Below are mean nearest-neighbour distance and density of states near the Fermi level for 8 crystals of space group P-6m2, as obtained from calculations with LDA in the unnamed plane-wave code. Mean atomic mass is given for reference and is fixed by the formula of each crystal.

```json
[
  {"crystal": "Si2GeSn", "mean atomic mass (u)": 61.9, "mean nearest-neighbour distance (Å)": 2.434, "DOS within 0.2 eV of the Fermi level (states/eV per atom)": 0.1},
  {"crystal": "NbReS4", "mean atomic mass (u)": 67.9, "mean nearest-neighbour distance (Å)": 2.405, "DOS within 0.2 eV of the Fermi level (states/eV per atom)": 0.8},
  {"crystal": "ReSnS4", "mean atomic mass (u)": 72.2, "mean nearest-neighbour distance (Å)": 2.472, "DOS within 0.2 eV of the Fermi level (states/eV per atom)": 0.4},
  {"crystal": "PtMoSe4", "mean atomic mass (u)": 101.2, "mean nearest-neighbour distance (Å)": 2.518, "DOS within 0.2 eV of the Fermi level (states/eV per atom)": 0.5},
  {"crystal": "Pd2Ir2SiGe", "mean atomic mass (u)": 116.3, "mean nearest-neighbour distance (Å)": 2.499, "DOS within 0.2 eV of the Fermi level (states/eV per atom)": 0.5},
  {"crystal": "NiAu2Pt", "mean atomic mass (u)": 161.9, "mean nearest-neighbour distance (Å)": 2.652, "DOS within 0.2 eV of the Fermi level (states/eV per atom)": 1.0},
  {"crystal": "AgAu2Pt", "mean atomic mass (u)": 174.2, "mean nearest-neighbour distance (Å)": 2.793, "DOS within 0.2 eV of the Fermi level (states/eV per atom)": 0.3},
  {"crystal": "Au2PtIr", "mean atomic mass (u)": 195.3, "mean nearest-neighbour distance (Å)": 2.744, "DOS within 0.2 eV of the Fermi level (states/eV per atom)": 1.2}
]
```

The largest mean nearest-neighbour distance in the table belongs to AgAu2Pt (2.793 Å), the smallest to NbReS4 (2.405 Å). The data show a tendency for mean atomic mass to increase with mean nearest-neighbour distance: entries with a larger mean nearest-neighbour distance mostly have a higher mean atomic mass. Si2GeSn and NbReS4 do not follow this tendency. Si2GeSn has the larger mean nearest-neighbour distance (2.434 Å against 2.405 Å), but its mean atomic mass is lower (61.9 u against 67.9 u).